Sheets that contain chlorine: density of states near the Fermi level and maximum atomic spin moment

Below are 11 sheets that contain chlorine. The columns give their density of states near the Fermi level and maximum atomic spin moment. These values come from PBEsol calculations in Quantum ESPRESSO.

| crystal | DOS within 0.2 eV of the Fermi level (states/eV per atom) | max. spin moment of an atom (μB) |
|---|---|---|
| VCl3 | 0.97 | 1.67 |
| IrRuCl6 | 0.87 | 0.56 |
| Fe2PCl | 0.73 | 2.13 |
| FeCl2 | 0.71 | 3.45 |
| VSbP2Cl2 | 0.63 | 1.21 |
| VSbAs2Cl2 | 0.54 | 1.45 |
| FeCuCl4 | 0.53 | 3.65 |
| Ti2Br3Cl3 | 0.45 | 0.73 |
| MgCuBr3Cl | 0.44 | 0.38 |
| Fe2AsCl | 0.43 | 2.34 |
| Fe2SbCl | 0.40 | 2.41 |

No clear link between the maximum atomic spin moment and the density of states near the Fermi level appears in this table. The density of states near the Fermi level ranges from 0.40 states/eV per atom to 0.97 states/eV per atom. The low end is Fe2SbCl. The high end is VCl3.